Table of mean nearest-neighbour distance, lattice parameter c and Poisson's ratio for crystals of space group P-4m2

This page collects 7 crystals of space group P-4m2 together with their mean nearest-neighbour distance, lattice parameter c and Poisson's ratio, which we calculated with CHGNet 0.3.0 using the chgnet package.

<table>
<tr><th>crystal</th><th>mean nearest-neighbour distance (Å)</th><th>c (Å)</th><th>Poisson's ratio</th></tr>
<tr><td>GaAlP2</td><td>2.384</td><td>5.505</td><td>0.39</td></tr>
<tr><td>Cd2SeS</td><td>2.603</td><td>6.031</td><td>0.42</td></tr>
<tr><td>MgHgSe2</td><td>2.637</td><td>6.255</td><td>0.43</td></tr>
<tr><td>GaAlSb2</td><td>2.683</td><td>6.191</td><td>0.44</td></tr>
<tr><td>Zn2SeS</td><td>2.396</td><td>5.575</td><td>0.28</td></tr>
<tr><td>Mg2SeS</td><td>2.506</td><td>5.828</td><td>0.44</td></tr>
<tr><td>GaAlAs2</td><td>2.484</td><td>5.725</td><td>0.41</td></tr>
</table>

On the whole, the mean nearest-neighbour distance follows the Poisson's ratio: where the Poisson's ratio is higher, the mean nearest-neighbour distance tends to be larger too. Mg2SeS and MgHgSe2 break the pattern: Mg2SeS has the higher Poisson's ratio of the two (0.44 versus 0.43), and still its mean nearest-neighbour distance (2.506 Å) is smaller than that of MgHgSe2 (2.637 Å). The series GaAlP2 0.39, GaAlAs2 0.41, GaAlSb2 0.44 replaces one element by the next heavier one in its group, and the Poisson's ratio increases each time.